# Computed work function and surface energy for films with (10-10) faces

Below are work function and surface energy of 10 films with (10-10) faces. The values come from PBE calculations run in Quantum ESPRESSO.

```json
[
  {"crystal": "LaY(10-10)", "crystal structure": "NiAs type", "film": "12.7 Å", "work function (eV)": 3.16, "surface energy (J/m²)": 0.9},
  {"crystal": "HfTaC2(10-10)", "crystal structure": "R-3m", "film": "3.7 Å", "work function (eV)": 3.26, "surface energy (J/m²)": 2.9},
  {"crystal": "Zr3CN2(10-10)", "crystal structure": "P-3m1", "film": "11.4 Å", "work function (eV)": 3.55, "surface energy (J/m²)": 2.6},
  {"crystal": "YSc2N3(10-10)", "crystal structure": "P-3m1", "film": "5.7 Å", "work function (eV)": 3.72, "surface energy (J/m²)": 2.8},
  {"crystal": "ZrHf(10-10)", "crystal structure": "R-3m", "film": "5.5 Å", "work function (eV)": 3.79, "surface energy (J/m²)": 1.6},
  {"crystal": "TaCu(10-10)", "crystal structure": "R-3m", "film": "4.0 Å", "work function (eV)": 4.16, "surface energy (J/m²)": 2.0},
  {"crystal": "TiVC2(10-10)", "crystal structure": "R-3m", "film": "4.3 Å", "work function (eV)": 4.27, "surface energy (J/m²)": 3.8},
  {"crystal": "FeGe(10-10)", "crystal structure": "P6/mmm", "film": "14.3 Å", "work function (eV)": 4.35, "surface energy (J/m²)": 1.4},
  {"crystal": "Pt2Ge(10-10)", "crystal structure": "P-62m", "film": "11.9 Å", "work function (eV)": 5.04, "surface energy (J/m²)": 1.2},
  {"crystal": "NiPt(10-10)", "crystal structure": "R-3m", "film": "3.9 Å", "work function (eV)": 5.23, "surface energy (J/m²)": 1.9}
]
```

Sorting by surface energy gives no recognisable pattern in work function. Averaged over the 3 crystals that contain carbon, surface energy is 3.1 J/m². Over the remaining crystals it is 1.7 J/m². Surface energy ranges from 0.9 J/m² for LaY(10-10) to 3.8 J/m² for TiVC2(10-10).